### Band gap, lattice parameter c and lattice parameter b in a set of crystals of space group C222 that contain phosphorus

I calculated the band gap, lattice parameter c and lattice parameter b of 7 crystals of space group C222 that contain phosphorus with PBEsol in the unnamed code and list the results in the table below.

| crystal | band gap (eV) | c (Å) | b (Å) |
|---|---|---|---|
| AlGaInP3 | 1.4 | 5.584 | 16.835 |
| Al5InP6 | 1.5 | 5.535 | 16.592 |
| Al2Ga4As5P | 1.0 | 5.628 | 16.881 |
| Ga2InP3 | 1.1 | 5.596 | 16.733 |
| AlGa5P6 | 1.5 | 5.445 | 16.332 |
| AlGa2In3P6 | 1.2 | 5.686 | 16.942 |
| Al2Ga4P3N3 | 0.9 | 4.966 | 14.585 |

At the upper end of the lattice parameter b values lies AlGa2In3P6 with 16.942 Å. At the lower end lies Al2Ga4P3N3 with 14.585 Å. I observe a tendency for the lattice parameter c to increase along with the lattice parameter b, with some exceptions.

An exception: AlGaInP3 has a larger lattice parameter b than Ga2InP3 (16.835 Å against 16.733 Å), yet its lattice parameter c of 5.584 Å is smaller than the 5.596 Å of Ga2InP3. I find a mean lattice parameter b of 16.776 Å for the 4 crystals that contain indium, and of 15.933 Å for all others.